Table of maximum zone-centre phonon frequency without LO shift, Young's modulus and mean nearest-neighbour distance for crystals that contain cobalt

For 9 crystals that contain cobalt, the maximum zone-centre phonon frequency without LO shift, Young's modulus and mean nearest-neighbour distance were computed with EAM using LAMMPS, and the results are given in the table. The mean atomic mass is not a calculated result but follows directly from the chemical formula.

```
crystal      structure  mean atomic mass (u)  max. phonon at Γ, no LO shift (cm⁻¹)  Young's modulus (GPa)  mean nearest-neighbour distance (Å)
Fe5Co4Ni          Cmmm                 57.36                                316.81                    168                                 2.45
Fe4Co3Pt         Im-3m                 74.41                                322.18                    208                                 2.46
Fe5Co2            Fmmm                 56.73                                311.70                    193                                 2.46
Fe2CoNi3Pt2       Pmm2                 92.11                                288.94                    144                                 2.50
Co3NiCu2          C2/m                 60.43                                308.04                    176                                 2.51
Co3Ni3Pt2           Pm                 92.88                                297.75                    159                                 2.51
Co3Ni2Ag         P-3m1                 67.01                                302.46                    127                                 2.51
CoCu3             Pmmm                 62.39                                289.68                    145                                 2.52
CoNiPd2           Pmm2                 82.62                                255.54                    137                                 2.57
```

In most cases, a crystal with a higher Young's modulus than another also has the higher maximum zone-centre phonon frequency without LO shift of the two. The tendency does not hold for Fe2CoNi3Pt2 and Co3Ni2Ag: Fe2CoNi3Pt2 has the higher Young's modulus of the two, 144 GPa against 127 GPa, but its maximum zone-centre phonon frequency without LO shift, 288.94 cm⁻¹, is lower than that of Co3Ni2Ag, 302.46 cm⁻¹. For the 6 crystals that contain nickel, the mean Young's modulus comes to 152 GPa, whereas the other crystals average 182 GPa.